Calculated surface energy, work function and band gap of films that contain zinc

Calculations with PBE in GPAW 26.7.0 gave the surface energy, work function and band gap of 10 films that contain zinc, which the table reports.

```
crystal	crystal structure	film	surface energy (J/m²)	work function (eV)	band gap (eV)
ZnSiP2(11-20)	P3m1	5.7 Å	0.56	5.4	0.000
ZnSnAsP(11-20)	R3m	6.2 Å	0.56	5.1	0.000
ZnSnN2(11-20)	P-6m2	3.7 Å	0.89	4.5	0.000
ZnAl(11-20)	R-3m	4.3 Å	0.89	4.5	0.000
Zn3Ag(11-20)	P-6m2	5.7 Å	0.77	4.3	0.000
ScZn3(0001)	P6_3/mmc	8.8 Å	1.08	4.0	0.000
MgZn(100)	Pmmn	4.7 Å	0.74	3.7	0.000
Mg2Zn(10-10)	P-62m	9.3 Å	0.68	3.6	0.000
KZn2Ga2(100)	P4/nmm	6.7 Å	0.46	3.1	0.000
BaHfZn2(110)	P4/mmm	9.9 Å	0.63	2.5	0.000
```

In this set, the surface energy does not follow the work function in any clear way. The surface energy ranges from 0.46 J/m² for KZn2Ga2(100) to 1.08 J/m² for ScZn3(0001).